For 9 crystals of space group P-6m2 that contain nitrogen, the table reports the density of states near the Fermi level and lattice parameter a as calculated with PBE in CP2K. The formula gives the mean atomic mass directly. It is not an outcome of the calculations.

| crystal | DOS within 0.2 eV of the Fermi level (states/eV per atom) | a (Å) | mean atomic mass (u) |
|---|---|---|---|
| Ti2Nb3N5 | 0.51 | 2.943 | 44 |
| HfNbV2N4 | 0.28 | 2.935 | 54 |
| Zr2HfNbN4 | 0.36 | 3.130 | 64 |
| TiWN2 | 0.20 | 2.883 | 65 |
| VWN2 | 0.49 | 2.829 | 66 |
| TiPbN2 | 0.68 | 3.894 | 71 |
| TiW2N3 | 0.37 | 2.873 | 76 |
| VW4N5 | 0.45 | 2.846 | 86 |
| Ta2WCN2 | 0.27 | 2.944 | 98 |

At 3.894 Å, the lattice parameter a of TiPbN2 is the largest in the table. The smallest lattice parameter a belongs to VWN2, with 2.829 Å. Knowing the lattice parameter a of a crystal here says little about its mean atomic mass. Compare HfNbV2N4 and Ta2WCN2. Their lattice parameters a almost agree, 2.935 Å against 2.944 Å, but their mean atomic masses differ clearly, 54 u against 98 u.